The transverse speed of sound, elastic constant C11, longitudinal speed of sound and elastic constant C12 shown here for 13 crystals of three elements come from SevenNet-0 calculations run in SevenNet 0.13.0.

| crystal | transverse speed of sound (km/s) | C11 (GPa) | longitudinal speed of sound (km/s) | C12 (GPa) |
|---|---|---|---|---|
| NaBiTe2 (R-3m) | 1.5 | 45 | 2.703 | 15 |
| Sr4Bi2O (I4/mmm) | 1.5 | 53 | 3.017 | 24 |
| Pb3Se2S (P-3m1) | 1.6 | 70 | 3.031 | 26 |
| ScInSe2 (R3m) | 1.7 | 57 | 3.358 | 22 |
| Ga3CoCu (P3m1) | 1.9 | 141 | 4.362 | 94 |
| TaCo2Ag (P4/mmm) | 1.9 | 216 | 4.310 | 116 |
| SrEuSe2 (P4/mmm) | 2.1 | 71 | 3.688 | 38 |
| NiPtRu2 (P3m1) | 2.1 | 391 | 5.260 | 269 |
| Fe5Ni2Pt3 (P4/mmm) | 2.2 | 280 | 4.660 | 134 |
| FeNi2Pt (R-3m) | 2.3 | 357 | 5.134 | 214 |
| Fe8CoNi3 (P-3m1) | 2.7 | 388 | 6.207 | 213 |
| TaNb5C6 (P-62m) | 3.1 | 406 | 6.889 | 279 |
| MgSiN2 (I-42d) | 5.3 | 280 | 9.675 | 116 |

The highest elastic constant C11 in the table belongs to TaNb5C6, at 406 GPa, and the lowest elastic constant C11 belongs to NaBiTe2, at 45 GPa. The elastic constant C12 and the elastic constant C11 mostly move together, so a higher elastic constant C12 usually means a higher elastic constant C11. Compare Sr4Bi2O with ScInSe2. Although the elastic constant C12 of Sr4Bi2O is higher (24 GPa against 22 GPa), its elastic constant C11 is lower, at 53 GPa against 57 GPa.